Calculated elastic constant C12, elastic constant C11, minimum direct gap and Young's modulus of crystals of three elements

Calculations with rVV10 in the unnamed plane-wave code give the elastic constant C12, elastic constant C11, minimum direct gap and Young's modulus for the 8 crystals of three elements in the table below.

```
crystal   structure  C12 (GPa)  C11 (GPa)  minimum direct gap (eV)  Young's modulus (GPa)
WMoTe4        P-3m1       28.8        117                    0.819                  67.74
CdGe2Br6      P-3m1       17.0         45                    2.097                  25.36
GeBi2Te4       R-3m       17.9         72                    0.501                  54.02
MgH2O2        P-3m1       46.8        161                    4.174                  96.34
CdGe2I6       P-3m1       14.6         40                    1.909                  24.04
CdGe2Cl6      P-3m1       19.4         50                    2.642                  27.21
WMoTe4        P-6m2       28.6        117                    0.831                  67.69
ZnPbS2       P6_3mc       36.9         74                    1.463                  43.30
```

If we compare two crystals, the one with the higher elastic constant C11 will in most cases also have the higher Young's modulus. One exception: ZnPbS2 has a higher elastic constant C11 than GeBi2Te4 (74 GPa against 72 GPa), while its Young's modulus is lower (43.30 GPa against 54.02 GPa). Of all the crystals in the table, MgH2O2 has the highest elastic constant C11, 161 GPa, and CdGe2I6 the lowest, 40 GPa. The 4 crystals that contain germanium have a mean elastic constant C11 of 52 GPa, the others one of 117 GPa.